The table gives calculated values for 12 films with (100) faces. It shows the electron affinity, ionisation energy and minimum direct gap. We used HSE06 in the unnamed code for all of them. The structures used here come from an earlier relaxation with r2SCAN.

\begin{tabular}{lrrrrr}
\hline
crystal & crystal structure & film & electron affinity (eV) & ionisation energy (eV) & minimum direct gap (eV) \\
\hline
KLaTiO4(100) & P4/nmm & 3.8 Å & 1.276 & 6.2 & 5.12 \\
Li2MgZrO4(100) & I-4m2 & 4.2 Å & 1.179 & 6.3 & 5.08 \\
ZrTiO4(100) & Pmma & 7.8 Å & 3.678 & 7.7 & 4.48 \\
Ag2S3(100) & Fdd2 & 15.0 Å & 4.060 & 5.9 & 1.87 \\
Sc2GaN3(100) & Cmc2\_1 & 16.1 Å & 1.538 & 3.4 & 1.86 \\
In2CuAsSe2(100) & I-4m2 & 4.2 Å & 3.974 & 5.4 & 1.42 \\
Ba2Sr2P2O(100) & I4/mmm & 4.8 Å & 1.347 & 2.5 & 1.23 \\
CuSbS2(100) & Pnma & 12.0 Å & 4.690 & 5.6 & 1.17 \\
FeAsSe(100) & P2\_1/c & 10.7 Å & 4.417 & 5.4 & 1.10 \\
BeAg2SnSe4(100) & I-4 & 5.9 Å & 5.251 & 5.6 & 0.79 \\
In2AgAsSe2(100) & I-4m2 & 10.7 Å & 4.595 & 4.8 & 0.20 \\
HfGeSe(100) & P4/nmm & 7.4 Å & 4.422 & 4.6 & 0.17 \\
\hline
\end{tabular}

In the table, the minimum direct gap ranges from 0.17 eV for HfGeSe(100) to 5.12 eV for KLaTiO4(100). So KLaTiO4(100) has the largest minimum direct gap and HfGeSe(100) the smallest minimum direct gap. There is a trend in the table. Crystals with a larger minimum direct gap tend to have a smaller electron affinity. An exception is Ag2S3(100). Its minimum direct gap is larger than that of Ba2Sr2P2O(100), at 1.87 eV against 1.23 eV. Its electron affinity is larger, though, at 4.060 eV against 1.347 eV. Of the crystals in the table, 4 contain oxygen. On average, their minimum direct gap is 3.98 eV. For the remaining ones it is 1.07 eV. For minimum direct gap, Ag2S3(100) and Sc2GaN3(100) are almost equal (1.87 eV and 1.86 eV). For electron affinity, they are clearly apart (4.060 eV and 1.538 eV).